For 8 single layers we calculated the minimum direct gap, ionisation energy, electron affinity and mean nearest-neighbour distance with r2SCAN+SOC, using the unnamed code. The results are collected in the table below.

| crystal | minimum direct gap (eV) | ionisation energy (eV) | electron affinity (eV) | mean nearest-neighbour distance (Å) |
|---|---|---|---|---|
| MoO2 | 1.929 | 6.9 | 5.864 | 2.026 |
| HfSeS | 1.270 | 6.8 | 5.679 | 2.607 |
| GeF4 | 5.996 | 11.2 | 5.538 | 1.768 |
| HfSe2 | 1.464 | 6.6 | 5.457 | 2.694 |
| ZrS2 | 1.990 | 6.8 | 5.230 | 2.570 |
| PtS2 | 2.093 | 6.6 | 4.580 | 2.390 |
| Au2SO4 | 2.407 | 5.9 | 3.873 | 1.645 |
| SiF4 | 8.643 | 11.2 | 2.898 | 1.657 |

A larger electron affinity is, on the whole, accompanied by a smaller minimum direct gap. GeF4 and ZrS2 depart from this pattern: with 5.538 eV against 5.230 eV, GeF4 has the larger electron affinity, yet its minimum direct gap of 5.996 eV is larger than the 1.990 eV found for ZrS2.

Although their electron affinities are nearly equal, at 5.538 eV for GeF4 and 5.457 eV for HfSe2, the two crystals differ markedly in minimum direct gap: 5.996 eV against 1.464 eV. At 5.864 eV, the electron affinity of MoO2 is the largest in the set. The smallest value, 2.898 eV, belongs to SiF4.